Calculations with PET-OMat-S, performed in UPET 0.3.1, provide the elastic constant C13 and maximum zone-centre phonon frequency without LO shift of the 7 crystals of space group R-3m tabulated below.

```
crystal,C13 (GPa),"max. phonon at Γ, no LO shift (cm⁻¹)"
MgSnTe2,30,190.24
CoNi2Ru,116,266.47
Al4CdPt,65,279.54
Zr2Nb2MoC5,172,627.99
Al2CO,85,734.90
LaNdH6,25,1107.24
ZnCN2,71,2054.72
```

Among the entries, Zr2Nb2MoC5 has the highest elastic constant C13, at 172 GPa, and LaNdH6 has the lowest elastic constant C13, at 25 GPa. Within this set, the maximum zone-centre phonon frequency without LO shift shows no evident dependence on the elastic constant C13. Separating out the 3 crystals that contain carbon gives a mean elastic constant C13 of 109 GPa for this subset and 59 GPa for the others.